# Density of states near the Fermi level and formation energy computed for crystals of space group P-6m2 that contain nitrogen

We used Quantum ESPRESSO 7.5 with rev-vdW-DF2 to calculate the density of states near the Fermi level and formation energy of 8 crystals of space group P-6m2 that contain nitrogen, and the table summarizes what came out.

```
crystal    DOS within 0.2 eV of the Fermi level (states/eV per atom)  formation energy (eV/atom)
Al2B2SbN3                                                       0.49                       1.958
InBPN                                                           0.87                       1.869
B3SbN4                                                          0.29                       1.062
CdGeN2                                                          0.58                       1.033
SiPbN2                                                          0.61                       0.963
Ga2BSbN4                                                        0.24                       0.765
ScGa2BN4                                                        0.20                       0.025
BeSiN2                                                          0.10                      -0.292
```

The formation energy and the density of states near the Fermi level broadly rise together: a higher formation energy usually comes with a higher density of states near the Fermi level. Al2B2SbN3 and SiPbN2 go against this tendency: with a formation energy of 1.958 eV/atom, Al2B2SbN3 exceeds SiPbN2 (0.963 eV/atom) in this respect, yet its density of states near the Fermi level, 0.49 states/eV per atom, is lower than that of SiPbN2, 0.61 states/eV per atom. Across the table, the formation energy ranges from -0.292 eV/atom for BeSiN2 to 1.958 eV/atom for Al2B2SbN3.